Crystals that contain vanadium: calculated maximum zone-centre phonon frequency without LO shift, volume per atom and density

The table below lists the calculated maximum zone-centre phonon frequency without LO shift, volume per atom and density of 6 crystals that contain vanadium. All values were obtained with GFN1-xTB in tblite.

```
crystal,"max. phonon at Γ, no LO shift (cm⁻¹)",volume per atom (Å³),density (g/cm³)
V2C (CdI2 type),424.23,10.76,5.86
V4C3O (Cmmm),511.83,8.77,6.05
V4C3N (Pm-3m),502.69,8.65,6.09
V2CN (P4/mmm),489.35,8.51,6.24
HfV5CN5 (P3m1),562.91,8.77,8.13
HfV3C4 (C2/m),582.88,9.33,8.44
```

The highest maximum zone-centre phonon frequency without LO shift in the table belongs to HfV3C4 (582.88 cm⁻¹), and the lowest belongs to V2C (424.23 cm⁻¹). As a rule, though not without exceptions, a higher maximum zone-centre phonon frequency without LO shift goes along with a higher density in this set. An exception is V4C3O: its maximum zone-centre phonon frequency without LO shift is higher than that of V2CN (511.83 cm⁻¹ against 489.35 cm⁻¹), yet its density is lower (6.05 g/cm³ against 6.24 g/cm³).